Crystals that contain tin, effective electron mass, effective hole mass and band gap

The table lists the effective electron mass, effective hole mass and band gap of 6 crystals that contain tin, calculated with r2SCAN+rVV10 in the unnamed plane-wave code. The crystal structures had been relaxed with rVV10 beforehand.

\begin{tabular}{lrrrr}
\hline
crystal & structure & electron mass (mₑ) & hole mass (mₑ) & band gap (eV) \\
\hline
GeSnBi4Te8 & C2/m & 0.1 & 0.10 & 0.64 \\
Sn2SeS & Amm2 & 0.2 & 0.14 & 0.64 \\
Ge6Sn2Te3Se5 & Pm & 0.3 & 0.31 & 0.70 \\
Ge5Sn2PbTe2Se6 & Cm & 0.3 & 0.54 & 0.89 \\
Ge3SnSe2S2 & Pm & 0.4 & 0.54 & 1.25 \\
Ge3Sn5O8 & Cm & 0.4 & 1.79 & 1.91 \\
\hline
\end{tabular}

A larger band gap generally goes with a larger effective hole mass. Mean band gap: 0.74 eV for the 3 crystals that contain tellurium, 1.27 eV for the rest.